Films with (001) faces and their computed mean nearest-neighbour distance and surface energy

The table below lists mean nearest-neighbour distance and surface energy for 16 films with (001) faces, all calculated with SevenNet-l3i5 in SevenNet.

```
crystal          crystal structure    film  mean nearest-neighbour distance (Å)  surface energy (J/m²)
RbF(001)                 rock salt   8.6 Å                                2.841                   0.17
SnSb(001)                rock salt   9.1 Å                                3.020                   0.27
NbS2(001)                   rutile   6.6 Å                                2.354                   0.69
SiO2(001)                   rutile   5.4 Å                                1.684                   0.70
SiGeO4(001)                P-42_1m   5.6 Å                                1.704                   0.75
ZnSnO3(001)                   C2/m  15.3 Å                                1.993                   0.78
Al2Ga2GeO8(001)               C2/m   7.6 Å                                1.832                   1.09
ScGaO3(001)                   C2/m  11.7 Å                                1.889                   1.38
Al2O3(001)                    C2/m  11.0 Å                                1.779                   1.39
TaNO(001)                   P2_1/c  10.3 Å                                1.981                   1.52
Co2SiGe(001)                  P2_1   9.1 Å                                2.286                   1.58
Ta2NbSi6(001)                 C222  13.1 Å                                2.594                   1.74
MgTaNbO6(001)              P-42_1m   9.2 Å                                1.894                   1.75
RuO2(001)                   rutile   6.2 Å                                1.878                   1.89
GeO2(001)                   rutile   7.2 Å                                1.847                   1.93
W(001)                         bcc  11.1 Å                                2.699                   5.75
```

At one end of the mean nearest-neighbour distance range we find SnSb(001) with 3.020 Å, and at the other end SiO2(001) with 1.684 Å. Sorting the table by mean nearest-neighbour distance does not bring the surface energy into any clear order.